For 8 films that contain boron, we calculated the ionisation energy, surface energy and electron affinity with PBEsol, running VASP. Here is what came out.

\begin{tabular}{lrrrrr}
\hline
crystal & crystal structure & film & ionisation energy (eV) & surface energy (J/m²) & electron affinity (eV) \\
\hline
AlBP2(11-20) & P3m1 & 7.0 Å & 5.24 & 0.684 & 4.128 \\
B3P2N(100) & Imm2 & 6.0 Å & 5.58 & 1.387 & 4.732 \\
NaBS2(110) & P2\_1/c & 8.5 Å & 5.10 & 0.332 & 3.047 \\
Zn2AgBO4(100) & I-42m & 4.7 Å & 6.36 & 1.384 & 5.239 \\
LiBO2(010) & P2\_1/c & 10.9 Å & 6.44 & 0.612 & 1.165 \\
Ga2BSb2As(100) & Imm2 & 7.9 Å & 4.43 & 0.484 & 4.396 \\
ScBN2(11-20) & P3m1 & 6.1 Å & 2.76 & -0.731 & 1.548 \\
AlInB2Sb4(010) & Cm & 10.1 Å & 4.54 & 0.375 & 4.451 \\
\hline
\end{tabular}

As a rough rule here, the higher the surface energy, the higher the ionisation energy. The trend does not hold for B3P2N(100) compared with LiBO2(010). With 1.387 J/m² against 0.612 J/m², B3P2N(100) has the higher surface energy, but its ionisation energy of 5.58 eV is lower than that of LiBO2(010), which is 6.44 eV. A further exception is Ga2BSb2As(100) compared with NaBS2(110). Although the surface energy of Ga2BSb2As(100) is higher (0.484 J/m² versus 0.332 J/m²), its ionisation energy is lower (4.43 eV versus 5.10 eV).